Computed density of states near the Fermi level and distance to the site's neighbours for point defects in crystals that contain palladium

The table below lists the density of states near the Fermi level and distance to the site's neighbours of 17 point defects in crystals that contain palladium, all calculated with PBE in Quantum ESPRESSO.

| crystal | crystal structure | defect | DOS within 0.4 eV of the Fermi level (states/eV per atom) | mean distance to neighbours (Å) |
|---|---|---|---|---|
| PdSe2 | Pa-3 | 12.5% Co | 0.59 | 2.44 |
| Hf2Al3Pd | R-3m | Co-doped, cell of 24 atoms | 0.79 | 2.54 |
| Pd2Si | P-62m | Al-doped, cell of 27 atoms | 0.27 | 2.54 |
| LaPd2Si2 | I4/mmm | 10% Al, +1.5% biaxial strain in the (001) plane | 0.57 | 2.56 |
| ZnBe4Pd | F-43m | Al-doped, cell of 24 atoms | 0.15 | 2.59 |
| PdPtSi2 | P4mm | Ge-doped, cell of 32 atoms | 0.23 | 2.60 |
| Co5Pd | P-6m2 | 20% Fe | 0.99 | 2.61 |
| LaPd2As2 | I4/mmm | Au-doped, cell of 25 atoms | 0.38 | 2.66 |
| TiPdGe | P-62m | Al-doped, cell of 27 atoms | 0.70 | 2.67 |
| CoNiPd2 | P4/mmm | 25% Cu | 1.29 | 2.68 |
| CuAu2Pd3Sn6 | P-3m1 | 25% Ga | 0.40 | 2.82 |
| NiPdGe | P4/nmm | 25% Fe | 0.47 | 2.84 |
| HgPd | P4/mmm | Ga-doped, cell of 32 atoms | 0.34 | 2.87 |
| PdPb2 | I4/mcm | Ag-doped, cell of 24 atoms | 0.47 | 3.07 |
| SrPd2AsP | P4mm | 25% K | 0.40 | 3.36 |
| BaPd2P2 | P4/mmm | 25% La | 0.36 | 3.42 |
| SrPd2Ge2 | I4/mmm | La-doped, cell of 25 atoms | 0.57 | 3.44 |

The distance to the site's neighbours was largest for La-doped SrPd2Ge2 (3.44 Å) and smallest for PdSe2 with 12.5% Co (2.44 Å). In this table, knowing the density of states near the Fermi level of a crystal said little about its distance to the site's neighbours. The 3 crystals that contain silicon had a mean distance to the site's neighbours of 2.57 Å. The others had a mean of 2.86 Å.